Volume per atom and formation energy for a set of crystals that contain oxygen

For 10 crystals that contain oxygen, the volume per atom and formation energy were calculated with SevenNet-l3i5 using SevenNet and are given below.

| crystal | structure | volume per atom (Å³) | formation energy (eV/atom) |
|---|---|---|---|
| NaNb2CuO6 | R3 | 11.97 | −2.0899 |
| AlBiO3 | I4/mcm | 10.96 | −2.0581 |
| TiO | C2/m | 10.88 | −2.4987 |
| Ba3Ti2TaO9 | Cmmm | 13.60 | −3.0488 |
| Ca2TaBiO6 | P2_1/c | 14.22 | −2.4618 |
| Ta2O5 | Pmmn | 14.17 | −2.8416 |
| MgGe2TeO6 | Fm-3m | 11.90 | −1.0990 |
| MgSn2TeO6 | Fm-3m | 12.82 | −1.3533 |
| Sc4TeSeO4 | Cmmm | 16.17 | −2.7968 |
| Sr2Au3Sb3O8 | R32 | 15.87 | −1.0320 |

No clear relation between the volume per atom and the formation energy is apparent in this table. Nearly equal volume per atom (11.97 Å³ for NaNb2CuO6, 11.90 Å³ for MgGe2TeO6) does not imply similar formation energy here, as the values of −2.0899 eV/atom and −1.0990 eV/atom show.